### Calculated lattice parameter c, density, minimum optical phonon frequency and maximum zone-centre phonon frequency without LO shift of crystals with the rutile structure

For 7 crystals with the rutile structure, the lattice parameter c, density, minimum optical phonon frequency and maximum zone-centre phonon frequency without LO shift were calculated with UPET at the PET-OMat-S+D3(BJ) level and are given in the table.

| crystal | c (Å) | density (g/cm³) | min. optical phonon at Γ (cm⁻¹) | max. phonon at Γ, no LO shift (cm⁻¹) |
|---|---|---|---|---|
| SiS2 | 3.3420 | 3.013 | -61 | 524.90 |
| MgF2 | 3.0786 | 3.104 | -39 | 507.38 |
| ZnF2 | 3.1769 | 4.767 | -35 | 502.47 |
| SiSe2 | 3.5894 | 4.914 | -112 | 390.35 |
| SnSe2 | 4.0374 | 5.532 | -65 | 202.28 |
| HfSe2 | 3.7905 | 7.291 | -29 | 249.36 |
| HgF2 | 4.0676 | 7.649 | 32 | 449.74 |

For most crystals in the table, a higher density corresponds to a larger lattice parameter c. The trend is broken by MgF2 and SiS2. With 3.104 g/cm³, MgF2 has a higher density than SiS2 with 3.013 g/cm³, but the lattice parameter c of MgF2 (3.0786 Å) is smaller than that of SiS2 (3.3420 Å). The table reports imaginary phonon frequencies as negative values. Any such value means that the structure is unstable in its present form.